**Calculated maximum atomic spin moment and gap between filled and empty levels of point defects in crystals that contain fluorine**

Listed below are 11 point defects in crystals that contain fluorine together with their maximum atomic spin moment and gap between filled and empty levels, as calculated with PBE0@PBE using GPAW 26.7.0. The geometries had been optimized with PBEsol prior to the calculations reported here.

| crystal | crystal structure | defect | max. spin moment of an atom (μB) | gap between filled and empty levels (eV) |
|---|---|---|---|---|
| LiNbF6 | R-3 | 4.17% O | 0.51 | 4.3 |
| MgF2 | rutile | S-doped, cell of 24 atoms | 0.46 | 3.3 |
| KAlF4 | P4/mbm | F interstitial, cell of 25 atoms | 0.46 | 4.5 |
| Rb2KAlF6 | Fm-3m | Hg-doped, cell of 40 atoms | 0.42 | 2.2 |
| CsHF2 | I4/mcm | H vacancy, cell of 31 atoms | 0.38 | 5.1 |
| LiF | rock salt | Se-doped, cell of 32 atoms | 0.35 | 2.9 |
| SnF2 | P4_12_12 | 12.5% In | 0.30 | 2.0 |
| CsKAs2F12 | P-1 | 25% Si | 0.14 | 1.8 |
| RbKAs2F12 | P-1 | Ge-doped, cell of 32 atoms | 0.12 | 1.6 |
| CaF2 | fluorite | F vacancy, cell of 47 atoms | 0.03 | 2.3 |
| BaIF | P4/nmm | I vacancy, cell of 23 atoms | 0.01 | 1.5 |

In general, a larger maximum atomic spin moment goes with a larger gap between filled and empty levels, although the trend is not strict. S-doped MgF2 and the H vacancy in CsHF2 run against this tendency. S-doped MgF2 has the larger maximum atomic spin moment of the two (0.46 μB and 0.38 μB), while its gap between filled and empty levels is smaller (3.3 eV and 5.1 eV). Likewise, Hg-doped Rb2KAlF6 has a larger maximum atomic spin moment than Se-doped LiF (0.42 μB versus 0.35 μB), while its gap between filled and empty levels is smaller, at 2.2 eV against 2.9 eV. The maximum atomic spin moment ranges from 0.01 μB for the I vacancy in BaIF to 0.51 μB for LiNbF6 with 4.17% O.